For 13 crystals of space group I-4m2, the mean nearest-neighbour distance, density and minimum direct gap were determined by calculation. The method was PBEsol and the code was Quantum ESPRESSO. The mean atomic mass is not a calculated quantity but follows directly from the chemical formula.

```
crystal     mean atomic mass (u)  mean nearest-neighbour distance (Å)  density (g/cm³)  minimum direct gap (eV)
Ga2InB2N5                   34.6                                1.783             6.00                    1.657
LiLaSb2O7                   45.6                                2.038             5.53                    0.315
Cd5TeSe2S2                  91.2                                2.600             5.42                    0.388
Al2GaBiAs2                  80.4                                2.522             5.22                    0.206
In3AsP2                     80.2                                2.564             5.07                    0.205
AlIn2As3                    80.2                                2.552             5.07                    0.246
Zn2CdSeS2                   64.4                                2.385             4.86                    1.238
LiLaV2O7                    32.7                                1.900             4.67                    0.512
Sc3Ti2N3O4                  28.1                                1.971             4.18                    0.413
Y2MoGeS8                    50.2                                2.295             3.44                    0.786
Mg2CdS3                     42.9                                2.459             3.06                    2.342
RbMg2AsSe                   57.6                                2.671             3.01                    0.658
Si4Ge                       37.0                                2.363             3.00                    0.399
```

RbMg2AsSe shows the largest mean nearest-neighbour distance of the set (2.671 Å). At the other end lies Ga2InB2N5, with 1.783 Å. On the whole, the data show a positive tendency, with a larger mean nearest-neighbour distance mostly found alongside a higher mean atomic mass. Comparing Al2GaBiAs2 with RbMg2AsSe illustrates a departure from the trend. With a mean atomic mass of 80.4 u against 57.6 u, Al2GaBiAs2 might be expected to follow the pattern, yet its mean nearest-neighbour distance of 2.522 Å is smaller than the 2.671 Å found for RbMg2AsSe. It should be borne in mind that such calculations cannot show whether every crystal considered here can be made, and some are purely hypothetical.